Listed below are 9 crystals that contain carbon with their minimum direct gap, elastic constant C13 and elastic constant C44. All values were calculated with PBEsol, using GPAW.

```
crystal          minimum direct gap (eV)  C13 (GPa)  C44 (GPa)
Si2SnC3 (I-4m2)                      1.6        128        172
Al4CN2O (I-42m)                      2.4        140        145
Si2PbC3 (I-4m2)                      1.1        118        143
Si2PbC3 (P3m1)                       1.2         64         94
Al2CS (R3m)                          1.7         36         42
Ga2CS (R3m)                          1.1         40         36
BaCdC2O6 (R-3m)                      2.8         49         13
NaC (I4_1/acd)                       3.4         18         13
CdSe3C (R-3c)                        0.6         35         12
```

At the top of the range in minimum direct gap stands NaC, with 3.4 eV. At the bottom stands CdSe3C, with 0.6 eV. Knowing the minimum direct gap of a crystal in this table says little about its elastic constant C13.